Debye temperature and elastic constant C13 of crystals that contain thorium: calculated values

Calculations with SevenNet-l3i5 in SevenNet were made for 11 crystals that contain thorium, and the Debye temperature and elastic constant C13 obtained from them are listed below.

| crystal | elastic Debye temperature (K) | C13 (GPa) |
|---|---|---|
| ThNi2P2 (P4/nmm) | 341.1 | 136.1 |
| ThBiSe (P4/nmm) | 144.4 | 44.8 |
| ThPt2Si2 (Fmmm) | 238.9 | 150.5 |
| ThSeO (P4/nmm) | 278.9 | 85.2 |
| ThAsTe (P4/nmm) | 182.0 | 52.0 |
| Th5Sb3 (P6_3/mcm) | 153.6 | 41.0 |
| Th2Al (I4/mcm) | 165.9 | 55.8 |
| ThSO (P4/nmm) | 323.2 | 90.0 |
| Th3Pb2 (P4/mbm) | 143.4 | 65.7 |
| ThTeO (P4/nmm) | 229.6 | 58.3 |
| Th5Sn3 (P6_3/mcm) | 141.9 | 43.6 |

Among the crystals of the table, ThPt2Si2 had the highest elastic constant C13, at 150.5 GPa, and Th5Sb3 the lowest, at 41.0 GPa. The elastic constant C13 and the Debye temperature went largely together: a higher elastic constant C13 usually came with a higher Debye temperature. This did not hold for Th3Pb2 and ThAsTe. The elastic constant C13 of Th3Pb2 was higher (65.7 GPa against 52.0 GPa), while its Debye temperature was lower (143.4 K against 182.0 K). The series ThSO 90.0 GPa, ThSeO 85.2 GPa, ThTeO 58.3 GPa showed a steady fall of the elastic constant C13 as one element was replaced by the next one down its group.